# Films that contain aluminium: mean nearest-neighbour distance and work function

For 12 films that contain aluminium, mean nearest-neighbour distance and work function were computed at the PBE level with GPAW 26.7.0, as listed below.

| crystal | crystal structure | film | mean nearest-neighbour distance (Å) | work function (eV) |
|---|---|---|---|---|
| Al2CS(11-20) | R-3m | 8.0 Å | 2.1127 | 4.76 |
| AlFe3(110) | – | 8 Å, Fe at the surface | 2.4583 | 4.72 |
| Al2Co3Ge(100) | – | 8 Å, Ge at the surface | 2.4398 | 4.46 |
| AlSb2As3(001) | – | 8 Å, Sb at the surface | 2.6078 | 4.44 |
| TaAl8Ag4(001) | – | 8 Å, Ag at the surface | 2.6994 | 4.44 |
| AlGa(10-10) | R-3m | 5.0 Å | 2.6482 | 4.19 |
| CaAlSi(11-20) | P-6m2 | 16.8 Å | 2.6970 | 4.12 |
| Al5Ni(100) | C2/m | 20.0 Å | 2.6189 | 4.09 |
| AlPd3Ge2(001) | – | 10 Å, Al at the surface | 2.4983 | 4.06 |
| ZrAl3(100) | I4/mmm | 4.0 Å | 2.7231 | 3.92 |
| Li9Al4(100) | P-1 | 13.0 Å | 2.7002 | 3.68 |
| BaAl4(100) | I4/mmm | 9.2 Å | 2.8645 | 3.49 |

A larger work function tends to go with a smaller mean nearest-neighbour distance in this set. TaAl8Ag4(001) and AlPd3Ge2(001) go against this: TaAl8Ag4(001) has the larger work function (4.44 eV against 4.06 eV), yet its mean nearest-neighbour distance is larger, 2.6994 Å against 2.4983 Å. BaAl4(100) has the largest mean nearest-neighbour distance in the table, 2.8645 Å, and Al2CS(11-20) the smallest, 2.1127 Å.